Product of resistivity and mean free path, Drude plasma energy and formation energy of crystals that contain scandium

For 21 crystals that contain scandium, the product of resistivity and mean free path, Drude plasma energy and formation energy listed here come from calculations with PBEsol, carried out in Quantum ESPRESSO 7.5. The mean atomic mass listed in the table is not a result of the calculations. It follows directly from the chemical formula.

```
crystal   structure  resistivity × mean free path (×10⁻¹⁶ Ω m²)  Drude plasma energy (eV)  mean atomic mass (u)  formation energy (eV/atom)
Sc2C       I4_1/amd                                      24.902                      1.98                 33.97                       -0.46
Sc2TeSe        R-3m                                      21.268                      3.12                 74.12                       -1.45
ScIrSi3        I4mm                                      18.985                      3.92                 64.29                       -0.68
Sc2O       I4_1/amd                                      17.663                      2.97                 35.30                       -2.10
ScTe      NiAs type                                      17.295                      3.28                 86.28                       -1.23
Sc2SeS         R-3m                                      15.968                      4.05                 50.24                       -1.87
Sc2ZrN3       P-3m1                                      15.897                      5.00                 37.19                       -2.10
Sc2TiN3       P-3m1                                      15.198                      4.52                 29.97                       -2.07
Sc2PSe         R-3m                                      14.959                      4.58                 49.96                       -1.71
ScSi           Cmcm                                      14.665                      3.93                 36.52                       -0.91
Sc2N       I4_1/amd                                      14.272                      2.81                 34.64                       -1.38
Sc2HfN3       P-3m1                                      14.121                      5.47                 51.74                       -2.13
LiSc           C2/m                                      13.935                      2.58                 25.95                        0.22
LiSc3          Immm                                      13.415                      2.77                 35.45                        0.12
ScIn3    Cu3Au type                                      10.430                      6.20                 97.35                       -0.37
ScB2         P6/mmm                                       9.768                      5.65                 22.19                       -0.90
ScCu      CsCl type                                       9.548                      5.25                 54.25                       -0.28
ScZr2N3        Immm                                       9.358                      7.01                 44.90                       -2.06
ScGa3    Cu3Au type                                       8.796                      7.02                 63.53                       -0.56
ScPt      CsCl type                                       7.125                      7.34                120.02                       -1.20
ScRu      CsCl type                                       6.171                      7.58                 73.01                       -0.49
```

ScRu has the smallest product of resistivity and mean free path in the table (6.171 ×10⁻¹⁶ Ω m²), and Sc2C the largest (24.902 ×10⁻¹⁶ Ω m²). There is a general trend linking the two properties. Crystals whose Drude plasma energy is higher mostly have a product of resistivity and mean free path that is smaller. The comparison between Sc2SeS and LiSc breaks the pattern. The Drude plasma energy is 4.05 eV for Sc2SeS and 2.58 eV for LiSc, but the product of resistivity and mean free path of Sc2SeS, 15.968 ×10⁻¹⁶ Ω m², is larger than the 13.935 ×10⁻¹⁶ Ω m² found for LiSc.